## Crystals that contain tellurium and their computed volume per atom and density

We computed volume per atom and density with PBE in ABINIT for 10 crystals that contain tellurium, and the table gives the results. The formula alone gives the mean atomic mass, so that column does not depend on the calculations.

| crystal | structure | mean atomic mass (u) | volume per atom (Å³) | density (g/cm³) |
|---|---|---|---|---|
| SiTe2 | CdI2 type | 94.43 | 30.02 | 5.2 |
| TiTe2 | CdI2 type | 101.02 | 27.91 | 6.0 |
| InTe | rock salt | 121.21 | 31.12 | 6.5 |
| CrTe | CsCl type | 89.80 | 21.99 | 6.8 |
| BiTe3 | R3m | 147.94 | 33.45 | 7.3 |
| HgTe | zinc blende | 164.09 | 36.90 | 7.4 |
| PdTe2 | CdI2 type | 120.54 | 25.54 | 7.8 |
| PbTe | rock salt | 167.40 | 35.46 | 7.8 |
| HgTe | P3_121 | 164.09 | 33.74 | 8.1 |
| OsTe | P4/mmm | 158.91 | 18.64 | 14.2 |

Of all entries, HgTe (zinc blende) has the largest volume per atom, at 36.90 Å³, and OsTe the smallest, at 18.64 Å³. If you compare crystals two at a time, the one with the higher mean atomic mass mostly also has the larger volume per atom. The tendency does not hold for OsTe compared with SiTe2. Although the mean atomic mass of OsTe is higher, at 158.91 u against 94.43 u, its volume per atom of 18.64 Å³ is smaller than the 30.02 Å³ of SiTe2.